# Calculated effective hole mass and minimum direct gap for crystals that contain tungsten

Below are the effective hole mass and minimum direct gap of 10 crystals that contain tungsten. The calculations used optB88-vdW as implemented in CP2K 2026.2. Before the calculations, each structure was relaxed using PBE+D3(BJ). No calculation is needed for the mean atomic mass, since the formula determines it.

```
crystal	hole mass (mₑ)	mean atomic mass (u)	minimum direct gap (eV)
WMoTeSe3 (Pmn2_1)	1.015	107	0.95
W4Te3Se5 (Cm)	0.934	126	1.01
W2TeSe3 (P2_1/m)	0.934	122	1.04
WMoSe4 (Pmma)	0.905	99	1.08
W2TeSe3 (Pmc2_1)	0.902	122	1.01
WMoSe4 (Pmmn)	0.895	99	1.09
WMoSe3S (Cm)	0.826	91	1.16
W2Se3S (Cm)	0.785	106	1.32
WMoSe2S2 (Pm)	0.773	84	1.47
WMo3S8 (Pmm2)	0.684	61	1.47
```

The effective hole mass ranges from 0.684 mₑ for WMo3S8 to 1.015 mₑ for WMoTeSe3. The effective hole mass and the minimum direct gap tend to move in opposite directions: a larger effective hole mass usually comes with a smaller minimum direct gap.

W2TeSe3 (P2_1/m) and W2TeSe3 (Pmc2_1) run counter to this tendency. The effective hole mass of W2TeSe3 (P2_1/m) (0.934 mₑ) exceeds that of W2TeSe3 (Pmc2_1) (0.902 mₑ), whereas the minimum direct gap of W2TeSe3 (P2_1/m) (1.04 eV) is larger than that of W2TeSe3 (Pmc2_1) (1.01 eV). The mean effective hole mass is 0.767 mₑ among the 4 crystals that contain sulfur and 0.931 mₑ among the rest.